# Crystals that contain tin: volume per atom, density and formation energy

Below are volume per atom, density and formation energy of 9 crystals that contain tin. None of the values is measured. They were computed in the unnamed code with PBE. Unlike the other columns, the mean atomic mass is taken from the formula.

```
crystal,volume per atom (Å³),mean atomic mass (u),density (g/cm³),formation energy (eV/atom)
SiSn3S8 (Pmmm),22.846,53.39,3.9,-0.17
Sn2Te6C (C222),44.871,112.78,4.2,0.43
Hf2Sn2TeSe2S5 (P1),26.366,86.69,5.5,-0.82
GeSn14C (F-43m),32.905,109.16,5.5,0.22
Zn4HgSnS6 (P-3m1),18.694,64.43,5.7,-0.38
Ti2Sn3O10 (P4_2/mnm),11.811,40.79,5.7,-2.15
In5Sn (R32),27.766,115.47,6.9,0.02
Zr2SnC (P6_3/mmc),18.159,78.29,7.2,-0.84
NiSn4 (Ccce),23.459,106.71,7.6,-0.09
```

The trend is positive. A larger volume per atom usually comes with a higher formation energy. Compare Hf2Sn2TeSe2S5 with SiSn3S8. The volume per atom of Hf2Sn2TeSe2S5 is larger, at 26.366 Å³ against 22.846 Å³. The formation energy of Hf2Sn2TeSe2S5 is lower, at -0.82 eV/atom against -0.17 eV/atom. This breaks the trend. The volume per atom spans from 11.811 Å³ for Ti2Sn3O10 to 44.871 Å³ for Sn2Te6C.